Minimum direct gap and effective electron mass for a set of crystals of three elements

The table covers 10 crystals of three elements. Each row gives minimum direct gap and effective electron mass as calculated with v2-sregTM, using VASP 6.6.1. These values use structures that I first relax with r2SCAN.

| crystal | structure | minimum direct gap (eV) | electron mass (mₑ) |
|---|---|---|---|
| V2MoO8 | Cmm2 | 1.4 | 1.01 |
| Nb2MoO8 | Cmm2 | 1.8 | 1.48 |
| HfPdGe | half-Heusler | 1.5 | 0.63 |
| Zn2TeSe | P3m1 | 0.9 | 0.13 |
| HfSnO3 | R3m | 2.8 | 0.39 |
| HfGeO3 | R3m | 3.7 | 0.63 |
| LiInS2 | R-3m | 2.2 | 0.48 |
| TiPdGe | half-Heusler | 1.5 | 1.10 |
| Al5SbAs4 | Imm2 | 1.1 | 0.33 |
| YGaO3 | R3c | 4.3 | 0.45 |

Zn2TeSe has the smallest effective electron mass, 0.13 mₑ, and Nb2MoO8 the largest, 1.48 mₑ. Sorting by effective electron mass does not bring the minimum direct gap into any clear order in this set.